Data for crystals that contain yttrium: elastic constant C12 and elastic constant C13

Values of elastic constant C12 and elastic constant C13 are given for 7 crystals that contain yttrium. They were obtained from SevenNet-l3i5 calculations run in SevenNet. Mean atomic mass: computed from the formula, independent of the calculations.

```
crystal           mean atomic mass (u)  C12 (GPa)  C13 (GPa)
Y4MgScFe2 (R-3m)                    67       26.4       26.9
GdYTe2 (P-6m2)                     125       39.8       50.5
Y4As2S3 (P-6m2)                     67       66.6       40.3
YSbTeSe (R3m)                      104       99.6       36.9
La2YAlO6 (R-3)                      49      109.1       84.1
LaYFe2O6 (P-3m1)                    44      114.2      128.7
LaY2ScO6 (P3m1)                     46      158.4       96.9
```

LaYFe2O6 has the highest elastic constant C13 in the table, 128.7 GPa. The lowest is that of Y4MgScFe2, 26.9 GPa. The table shows a broad positive relation between elastic constant C13 and elastic constant C12: a higher elastic constant C13 usually accompanies a higher elastic constant C12. Counter to this, GdYTe2 combines a higher elastic constant C13 than YSbTeSe (50.5 GPa against 36.9 GPa) with a lower elastic constant C12 (39.8 GPa against 99.6 GPa).